### The effective electron mass, lattice parameter c and volume per atom of crystals of space group I-4 that contain nitrogen, as calculated

For 9 crystals of space group I-4 that contain nitrogen, I calculated the effective electron mass, lattice parameter c and volume per atom with PBE in Quantum ESPRESSO 7.5, and the results are in the table below.

```
crystal	electron mass (mₑ)	c (Å)	volume per atom (Å³)
SiGe5N8	0.240	6.77	11.3
Mg2SiSnN4	0.254	8.89	12.5
ScAl2InN4	0.300	9.15	12.8
Si4GePbN8	0.381	6.92	11.2
ZrSi5N8	0.443	6.66	10.7
HfSi5N8	0.456	6.65	10.7
ZrSi4GeN8	0.463	6.68	11.0
HfSi4GeN8	0.470	6.69	11.0
Ti5SiN8	1.293	6.97	12.3
```

Looking at lattice parameter c, ScAl2InN4 comes out highest at 9.15 Å and HfSi5N8 lowest at 6.65 Å. There is a tendency for a larger lattice parameter c to come with a larger volume per atom. Si4GePbN8 and SiGe5N8 go the other way. The lattice parameter c is 6.92 Å for Si4GePbN8 and 6.77 Å for SiGe5N8, so larger for Si4GePbN8, but the volume per atom of Si4GePbN8 is smaller, 11.2 Å³ against 11.3 Å³. The 4 crystals that contain germanium have a mean lattice parameter c of 6.76 Å, and the others one of 7.66 Å.